Calculated outward shift of the neighbours and maximum shift of a host atom of point defects in crystals that contain selenium

Listed: outward shift of the neighbours and maximum shift of a host atom of 11 point defects in crystals that contain selenium. All values were calculated with MACE-MPA-0 in MACE 0.3.16.

```
crystal,crystal structure,defect,mean outward shift of neighbours (Å),max. shift of a host atom (Å)
SnSe,rock salt,"Se vacancy, cell of 31 atoms",-0.3,0.508
InAgSe2,I-42d,"In vacancy, cell of 31 atoms",-0.2,0.291
Cd2SeS,P3m1,"Cd vacancy (next to 4 S), cell of 31 atoms",-0.1,0.175
Zn3Cd3Se2S4,P3m1,"Zn vacancy (next to 1 S and 3 Se), cell of 35 atoms",-0.1,0.117
TiSe,Pnma,"Ti vacancy, cell of 31 atoms",0.0,0.156
Pb2SeS,R-3m,"Se vacancy, cell of 27 atoms",0.0,0.249
Mg2Zn4Te5Se,P3m1,"Zn-on-Te antisite (site 5 of 5), cell of 36 atoms",0.1,0.068
B6SeC3S2,–,"S-on-B antisite (3-fold site), sheet, cell of 36 atoms",0.1,0.095
GaInSe2,–,"In-on-Ga antisite, sheet, cell of 32 atoms",0.2,0.197
GeSeS,–,"S vacancy, sheet, cell of 35 atoms",0.3,0.294
LiAlNi4Se8,F-43m,"Se vacancy (next to 1 Al and 3 Ni), cell of 27 atoms",0.6,1.776
```

No tendency linking the outward shift of the neighbours to the maximum shift of a host atom can be made out from these values. Similar maximum shift of a host atom, different outward shift of the neighbours: the In vacancy in InAgSe2 has 0.291 Å and -0.2 Å, the S vacancy in GeSeS has 0.294 Å and 0.3 Å.